I calculated the band gap, volume per atom and formation energy of 9 crystals of space group P6_3mc with LDA in GPAW, and the results are in the table below.

```
crystal  band gap (eV)  volume per atom (Å³)  formation energy (eV/atom)
ZrSiC2           0.761                  12.8                        0.02
CuCSN            1.722                  16.0                        0.10
PtS2             0.546                  18.0                       -0.53
WSeS             0.765                  18.2                       -0.82
LuAuGe           0.000                  19.0                       -0.84
MoTeS            0.346                  19.9                       -0.67
WTeS             0.482                  20.0                       -0.53
SiGe3            0.166                  21.5                        0.02
HgS              0.000                  24.7                       -0.28
```

The volume per atom ranges from 12.8 Å³ for ZrSiC2 to 24.7 Å³ for HgS. The volume per atom and the band gap mostly move in opposite directions here: when the volume per atom is larger, the band gap tends to be smaller. Compare WTeS and LuAuGe: the volume per atom is larger for WTeS (20.0 Å³, against 19.0 Å³), but the band gap is larger (0.482 eV, against 0.000 eV).

Band gaps calculated with LDA are usually smaller than measured ones.